### Overview of formation energy and density of states near the Fermi level in crystals of space group R3m

This table collects calculated formation energy and density of states near the Fermi level for 11 crystals of space group R3m. The calculations used AM05 and were carried out in SIESTA.

```
crystal,formation energy (eV/atom),DOS within 0.2 eV of the Fermi level (states/eV per atom)
GaInSbAs,-0.16,0.06
SiGe4Sn5,0.11,0.13
MnZnSeS,-0.40,0.16
CuBiTe2,0.13,0.28
CuBiSe2,-0.03,0.31
Al2Cu2Pt,-0.24,0.40
Al2Au2C3,0.91,0.42
CuBiS2,-0.05,0.45
Nb3VWC5,-0.45,0.46
AgTe3,0.13,0.57
AuSbAsCl,0.03,0.66
```

At 0.91 eV/atom, the formation energy of Al2Au2C3 is the highest in the set. The formation energy of Nb3VWC5, −0.45 eV/atom, is the lowest. In this set, the formation energy does not follow the density of states near the Fermi level in any clear way. Moving down the group in CuBiS2 −0.05 eV/atom, CuBiSe2 −0.03 eV/atom, CuBiTe2 0.13 eV/atom, the formation energy grows steadily.